# Calculated work function, mean nearest-neighbour distance and surface energy of films that contain zirconium

We begin with a table of 12 films that contain zirconium, giving the work function, mean nearest-neighbour distance and surface energy of each as calculated with LDA in the program CP2K 2026.2.

| crystal | crystal structure | film | work function (eV) | mean nearest-neighbour distance (Å) | surface energy (J/m²) |
|---|---|---|---|---|---|
| ZrAlMoN3(110) | I4mm | 6.5 Å | 3.43 | 2.0134 | 1.63 |
| ZrN(10-10) | NiAs type | 11.0 Å | 3.61 | 2.2192 | 2.62 |
| Zr3Si2(100) | P4/mbm | 7.1 Å | 3.88 | 2.5879 | 2.59 |
| ZrAl3(100) | I4/mmm | 4.0 Å | 4.12 | 2.6856 | 1.95 |
| ZrSiGe(110) | F222 | 6.6 Å | 4.12 | 2.5622 | 2.13 |
| ZrTiSi2(100) | Pmn2_1 | 5.6 Å | 4.15 | 2.4644 | 2.20 |
| ZrNiSn(110) | half-Heusler | 8.6 Å | 4.23 | 2.4947 | 2.24 |
| ZrGe(100) | NiAs type | 9.4 Å | 4.39 | 2.6673 | 1.71 |
| ZrTiSi2Ge2(110) | F222 | 4.3 Å | 4.47 | 2.5235 | 1.53 |
| ZrCo2Si2(100) | I4/mmm | 5.6 Å | 4.76 | 2.2979 | 3.03 |
| ZrCuSiAs(100) | P4/nmm | 7.3 Å | 4.83 | 2.4658 | 1.94 |
| ZrB12(001) | Fm-3m | 7.4 Å | 5.60 | 1.7252 | 4.22 |

The surface energy does not follow the work function in any obvious way here. Of all the crystals listed, ZrB12(001) has the largest work function (5.60 eV) and ZrAlMoN3(110) the smallest (3.43 eV). With work functions of 4.76 eV and 4.83 eV, ZrCo2Si2(100) and ZrCuSiAs(100) are close in work function. Their surface energies, however, are 3.03 J/m² and 1.94 J/m² respectively.